### Calculated formation energy and volume per atom for crystals of four elements

This section reports calculated formation energy and volume per atom for 10 crystals of four elements. All values come from PBEsol calculations carried out in Quantum ESPRESSO 7.5.

```
crystal,formation energy (eV/atom),volume per atom (Å³)
B4Sb2AsP (R3m),0.184,15.188
In4As2PN (P-42m),-0.039,23.771
Ni2Pd2Si3Ge (Pm),-0.506,13.580
Y2Ga3InN6 (P31m),-0.704,14.144
Cs2IBrO6 (Cm),-0.914,19.639
Ba2TiNbSe6 (P-3m1),-1.438,25.042
LaSc6AlN8 (C2/m),-1.757,11.736
Zr2Hf2VN5 (R-3m),-1.785,10.978
Sc3Si2N3O4 (I-4m2),-2.251,9.394
TaNb2WO8 (Cmm2),-2.460,11.533
```

On balance, a larger volume per atom goes with a higher formation energy in this set. An exception is Ba2TiNbSe6 compared with B4Sb2AsP: although the volume per atom of Ba2TiNbSe6 is larger (25.042 Å³ against 15.188 Å³), its formation energy is lower (-1.438 eV/atom against 0.184 eV/atom).

Some of the crystals considered exist only on paper, and calculations of this type give no indication of whether all of them can be made.